The table lists the product of resistivity and mean free path, formation energy and mean nearest-neighbour distance of 8 crystals of two elements, calculated with PBEsol in GPAW 26.7.0.

| crystal | structure | resistivity × mean free path (×10⁻¹⁶ Ω m²) | formation energy (eV/atom) | mean nearest-neighbour distance (Å) |
|---|---|---|---|---|
| MoB2 | P6/mmm | 5.178 | −0.3463 | 1.9588 |
| HfN | rock salt | 6.499 | −1.8875 | 2.2535 |
| LiCu3 | Cu3Au type | 7.968 | −0.0083 | 2.5394 |
| Ag3Rh | Cu3Au type | 9.034 | 0.2311 | 2.8197 |
| CaHg | CsCl type | 10.534 | −0.6131 | 3.2286 |
| AlAg | WC type | 12.624 | −0.0823 | 2.7645 |
| CaSn | Cmcm | 25.567 | −0.7011 | 3.0623 |
| InBi | P4/nmm | 28.066 | −0.0095 | 3.1029 |

Where the product of resistivity and mean free path is larger, the mean nearest-neighbour distance is mostly larger as well. Compare CaSn and CaHg: the product of resistivity and mean free path is 25.567 ×10⁻¹⁶ Ω m² against 10.534 ×10⁻¹⁶ Ω m², the mean nearest-neighbour distance 3.0623 Å against 3.2286 Å, so CaSn combines a larger product of resistivity and mean free path with a mean nearest-neighbour distance that is smaller. The product of resistivity and mean free path is largest for InBi (28.066 ×10⁻¹⁶ Ω m²) and smallest for MoB2 (5.178 ×10⁻¹⁶ Ω m²).